Listed are 8 crystals of four elements with their formation energy and effective hole mass, as calculated with SG4 in VASP 6.6.1. Unlike the other quantities, the mean atomic mass is taken from the formula rather than calculated.

| crystal | structure | mean atomic mass (u) | formation energy (eV/atom) | hole mass (mₑ) |
|---|---|---|---|---|
| InCu2BSe4 | I-4 | 71.08 | -0.2209 | 0.19 |
| Al4GaSb2As3 | I-4m2 | 64.59 | -0.2074 | 0.18 |
| Ga3CuP2Se2 | P-4m2 | 61.58 | -0.3926 | 0.21 |
| Ga3CuP2S2 | P-4m2 | 49.85 | -0.4494 | 0.34 |
| MgGeSbAs | I2_12_12_1 | 73.40 | -0.0655 | 0.09 |
| MgGeSbAs | P-4 | 73.40 | -0.0722 | 0.13 |
| Al4GaAs3P2 | I-4m2 | 46.44 | -0.3789 | 0.25 |
| AlAuSeS | I2_12_12_1 | 83.75 | -0.4472 | 0.81 |

- Effective hole mass and formation energy tend to move in opposite directions, a larger effective hole mass mostly going with a lower formation energy.
- The tendency does not hold for Al4GaAs3P2 and Ga3CuP2Se2: the effective hole mass of Al4GaAs3P2 is larger (0.25 mₑ against 0.21 mₑ), while its formation energy is higher (-0.3789 eV/atom against -0.3926 eV/atom).
- The effective hole mass averages 0.13 mₑ among the 3 crystals that contain antimony and 0.36 mₑ among the rest.
- MgGeSbAs (I2_12_12_1) has the smallest effective hole mass (0.09 mₑ), and AlAuSeS the largest (0.81 mₑ).

Some of these crystals exist only on paper, and calculations of this kind cannot show whether all of them can be made.